### Crystals that contain oxygen compared by band gap, density and volume per atom

For 12 crystals that contain oxygen, the band gap, density and volume per atom were calculated with vdW-DF3-opt1, using Quantum ESPRESSO 7.5, and the results are collected in the following table. It should be kept in mind that the mean atomic mass is determined by the formula, not by the calculations.

\begin{tabular}{lrrrr}
\hline
crystal & band gap (eV) & density (g/cm³) & mean atomic mass (u) & volume per atom (Å³) \\
\hline
CoPdO2 (R-3m) & 0.00 & 8.1 & 49.3 & 10.1 \\
Nb2O5 (C2/m) & 2.15 & 4.5 & 38.0 & 14.0 \\
LiAgB2O4 (I-4) & 2.63 & 4.9 & 25.1 & 8.5 \\
ScGaIn2O6 (P-6m2) & 1.80 & 6.0 & 44.0 & 12.2 \\
SrTl2O2 (R-3m) & 1.62 & 8.6 & 105.7 & 20.4 \\
Ag6SbAsO8 (P23) & 0.00 & 6.8 & 60.7 & 14.8 \\
ZrO2 (P2\_1/c) & 3.60 & 5.8 & 41.1 & 11.7 \\
Ga2O3 (C2/m) & 2.14 & 5.9 & 37.5 & 10.6 \\
SrTiO3 (R-3c) & 2.01 & 5.1 & 36.7 & 11.8 \\
SrPbO2 (P4mm) & 1.44 & 7.8 & 81.7 & 17.5 \\
PbO (P4/nmm) & 1.23 & 9.3 & 111.6 & 19.9 \\
BaZnO2 (R-3m) & 2.43 & 4.5 & 58.7 & 21.7 \\
\hline
\end{tabular}

- The band gap and the density move in opposite directions in most cases, though not in every pair of crystals.
- One departure concerns SrTl2O2 and Ag6SbAsO8. With a band gap of 1.62 eV, SrTl2O2 exceeds Ag6SbAsO8 (0.00 eV), while its density, at 8.6 g/cm³, is higher than that of Ag6SbAsO8, at 6.8 g/cm³.
- A similar exception is presented by ZrO2 and Nb2O5. Of the two, ZrO2 has the larger band gap (3.60 eV and 2.15 eV, respectively), while its density of 5.8 g/cm³ is nonetheless higher than the value of 4.5 g/cm³ obtained for Nb2O5.